For 10 sheets that contain tin, the table gives the band gap and mean nearest-neighbour distance. These are calculated values, obtained with PBEsol in Quantum ESPRESSO 7.5.

```
crystal	band gap (eV)	mean nearest-neighbour distance (Å)
SnBi2Te4	0.7	3.080
MgSnO2	2.5	2.045
Hf2GeSnO6	3.2	2.049
TaSnTe2S2	0.0	2.611
MoSnS4	0.0	2.428
BaSn3O4	1.9	2.191
VSnSe4	0.0	2.517
CuSn3O4	0.0	2.051
CaSn3O4	1.9	2.167
ZnSnO2	2.1	2.050
```

For the 6 entries that contain oxygen, the band gap averages 1.9 eV. For all other entries the average is 0.2 eV. Looking down the table, you will see that a smaller mean nearest-neighbour distance mostly comes with a larger band gap, although not in every case. A case that breaks the pattern is SnBi2Te4. Its band gap of 0.7 eV is larger than the 0.0 eV of MoSnS4, and yet its mean nearest-neighbour distance, at 3.080 Å, is larger than the 2.428 Å of MoSnS4.